**Calculated basal-plane Drude plasma energy, product of resistivity and mean free path and density of crystals of space group P-6m2**

The table lists the basal-plane Drude plasma energy, product of resistivity and mean free path and density of 13 crystals of space group P-6m2. We calculate all values with r2SCAN in the unnamed plane-wave code.

| crystal | basal-plane Drude plasma energy (eV) | resistivity × mean free path (×10⁻¹⁶ Ω m²) | density (g/cm³) |
|---|---|---|---|
| NbW2C3 | 4.7 | 14.5 | 12.767 |
| Cu3Pt | 8.0 | 7.9 | 12.582 |
| RhRu3 | 8.1 | 5.5 | 12.444 |
| Ta2NbCN2 | 4.7 | 14.8 | 12.439 |
| RhRu5 | 8.2 | 5.0 | 12.438 |
| NiRu5 | 7.6 | 5.5 | 11.922 |
| TiTaRu2 | 5.9 | 8.5 | 11.684 |
| HfTiN2 | 3.2 | 15.2 | 9.970 |
| InCuAg2 | 7.3 | 10.6 | 9.348 |
| In2Ni3Pd | 4.0 | 11.9 | 8.823 |
| InCu2Ag | 8.1 | 9.5 | 8.188 |
| AlCu2Ag | 8.5 | 8.1 | 6.784 |
| V2CN | 3.8 | 8.0 | 5.215 |

The density and the basal-plane Drude plasma energy show no clear relation in this table. The table spans density values between 5.215 g/cm³, for V2CN, and 12.767 g/cm³, for NbW2C3.